**Films that contain zirconium, with mean nearest-neighbour distance, work function and surface energy**

Calculated mean nearest-neighbour distance, work function and surface energy are tabulated for 15 films that contain zirconium. Calculations were done with PBEsol in VASP 6.6.1.

```
crystal          crystal structure    film  mean nearest-neighbour distance (Å)  work function (eV)  surface energy (J/m²)
SrZrPI(11-20)                  R3m   6.0 Å                               2.7442               2.591                   0.68
CsZr2As2(100)               I4/mmm   9.1 Å                               2.8588               3.453                   0.97
Zr2GaBi(010)                  Amm2   3.9 Å                               2.7756               4.044                   1.55
MgZr3(111)              Cu3Au type   7.7 Å                               3.0329               4.129                   1.68
ZrNi(010)                     Cmcm  14.8 Å                               2.6072               3.649                   1.75
ZrC(001)                 rock salt  14.0 Å                               2.2897               4.119                   1.80
ZrHfZn(110)                   I4mm   9.1 Å                               2.8062               4.176                   1.87
ZrSiS(100)                  P4/nmm   5.3 Å                               2.5381               4.420                   1.95
ZrPt(001)                     Cmcm  10.7 Å                               2.7000               4.133                   2.13
ZrCuSi2(100)                P4/nmm   7.3 Å                               2.4448               4.389                   2.13
ZrTiPt2Si2(100)             Pmn2_1   3.8 Å                               2.5221               4.380                   2.34
ZrRuP(10-10)                 P-62m  11.1 Å                               2.5018               3.563                   2.58
ZrVC2(11-20)                  R-3m   9.3 Å                               2.0478               3.539                   3.06
ZrTi2N3(001)                  Immm  18.4 Å                               2.1039               3.425                   3.08
ZrHf3Ti2N6(100)               C2/m   4.7 Å                               2.1320               3.443                   3.15
```

MgZr3(111) has the largest mean nearest-neighbour distance in the table, at 3.0329 Å. ZrVC2(11-20) has the smallest, at 2.0478 Å. Where the mean nearest-neighbour distance is larger, the surface energy is usually lower.

Compare ZrPt(001) (mean nearest-neighbour distance 2.7000 Å, surface energy 2.13 J/m²) with ZrC(001) (mean nearest-neighbour distance 2.2897 Å, surface energy 1.80 J/m²). ZrPt(001) has the larger mean nearest-neighbour distance, yet the higher surface energy. The tendency is also broken by MgZr3(111) and SrZrPI(11-20). The mean nearest-neighbour distance of MgZr3(111) is larger than that of SrZrPI(11-20) (3.0329 Å compared with 2.7442 Å), yet MgZr3(111) shows a higher surface energy (1.68 J/m² compared with 0.68 J/m²).